Each row is one of 11 films that contain gallium. The columns give the mean nearest-neighbour distance, work function and band gap. These are calculated values, obtained with PBEsol in the unnamed code.

```
crystal          crystal structure                     film  mean nearest-neighbour distance (Å)  work function (eV)  band gap (eV)
AlGaSbP(11-20)                 R3m                    6.3 Å                                2.429               5.030            0.0
TiGaNi(10-10)                P-62m                   17.4 Å                                2.457               4.324            0.0
GaInTe2(11-20)                R-3m                    8.5 Å                                2.794               4.619            0.0
ScMnGa2Ni4(100)                  –   8 Å, Sc at the surface                                2.447               3.913            0.0
CaGa2(10-10)                     –   8 Å, Ga at the surface                                2.812               4.537            0.0
GaIn3Te4(010)                  P-1                   13.9 Å                                2.966               4.067            0.0
CaGaPt(010)                   Pnma                    4.4 Å                                2.571               2.768            0.0
ThGaRh(10-10)                P-62m                   18.4 Å                                2.732               3.036            0.0
AlGa5Pt6(110)                    –  10 Å, Al at the surface                                2.512               4.607            0.0
Ti2Ga(10-10)              P6_3/mmc                    7.8 Å                                2.572               3.929            0.0
ZnGaAu(10-10)                P-62m                    6.3 Å                                2.603               4.497            0.0
```

In this table, the work function says little about the mean nearest-neighbour distance.